The following table gathers 14 films with (100) faces, together with their surface energy and ionisation energy as calculated at the PBEsol level in Quantum ESPRESSO.

| crystal | crystal structure | film | surface energy (J/m²) | ionisation energy (eV) |
|---|---|---|---|---|
| ZnCd2Hg2S5(100) | Imm2 | 6.1 Å | 0.4 | 5.6 |
| Ga2O3(100) | C2/m | 11.9 Å | 0.6 | 7.1 |
| AlIn2Cu3O6(100) | C2/m | 5.1 Å | 1.3 | 5.5 |
| ZnSb2O6(100) | P4_2/mnm | 4.7 Å | 1.1 | 7.8 |
| Nb2SeCO2(100) | P2_1 | 10.9 Å | 0.5 | 6.5 |
| CaLi2SiO4(100) | I-42m | 10.1 Å | 1.0 | 6.9 |
| InCd2CuS4(100) | I-42m | 11.3 Å | 0.9 | 4.9 |
| KLaTi2O6(100) | I-42m | 5.5 Å | 0.8 | 5.1 |
| La4H3N3(100) | P2/m | 18.0 Å | 0.7 | 3.8 |
| BaTa2O6(100) | Pbam | 12.2 Å | 0.8 | 5.9 |
| Ga2AsP(100) | P-4m2 | 5.9 Å | 0.8 | 5.1 |
| Li2VAlO4(100) | Pmmn | 4.0 Å | 0.7 | 2.7 |
| HfSiO4(100) | P4/nbm | 5.0 Å | 0.8 | 7.5 |
| GaCu2BS4(100) | I-4 | 5.1 Å | 0.9 | 5.6 |

If you compare the surface energy with the ionisation energy, you will not find a consistent pattern in this table. The surface energy ranges from 0.4 J/m² for ZnCd2Hg2S5(100) up to 1.3 J/m² for AlIn2Cu3O6(100).